Table of density of states near the Fermi level, density and volume per atom for crystals of space group Cmmm

The following density of states near the Fermi level, density and volume per atom of 9 crystals of space group Cmmm were calculated with SIESTA 5.4.2 at the RPBE level. Values of mean atomic mass come from the chemical formula rather than from the calculations.

| crystal | DOS within 0.2 eV of the Fermi level (states/eV per atom) | density (g/cm³) | volume per atom (Å³) | mean atomic mass (u) |
|---|---|---|---|---|
| TiVO4 | 0.5 | 4.25 | 10.6 | 27.1 |
| TiNbO4 | 0.6 | 4.90 | 11.6 | 34.1 |
| NbCrO4 | 0.1 | 5.15 | 11.2 | 34.8 |
| SrCu2O3 | 0.3 | 5.04 | 14.4 | 43.8 |
| Al2Mo | 0.7 | 5.38 | 15.4 | 50.0 |
| ZrHfCo4Si4 | 0.6 | 7.47 | 13.7 | 61.8 |
| PtOsO4 | 0.5 | 10.94 | 11.4 | 74.9 |
| TaAl2 | 0.5 | 7.94 | 16.4 | 78.3 |
| Al2W | 0.7 | 8.53 | 15.4 | 79.3 |

A higher mean atomic mass generally goes with a larger volume per atom across these crystals. Compare PtOsO4 with SrCu2O3: the mean atomic mass is 74.9 u against 43.8 u, while the volume per atom is 11.4 Å³ against 14.4 Å³, so the volume per atom of PtOsO4 is smaller despite its higher mean atomic mass. The 3 crystals that contain aluminium have a mean volume per atom of 15.7 Å³, the others one of 12.2 Å³. The volumes per atom span 10.6 Å³ (TiVO4) to 16.4 Å³ (TaAl2).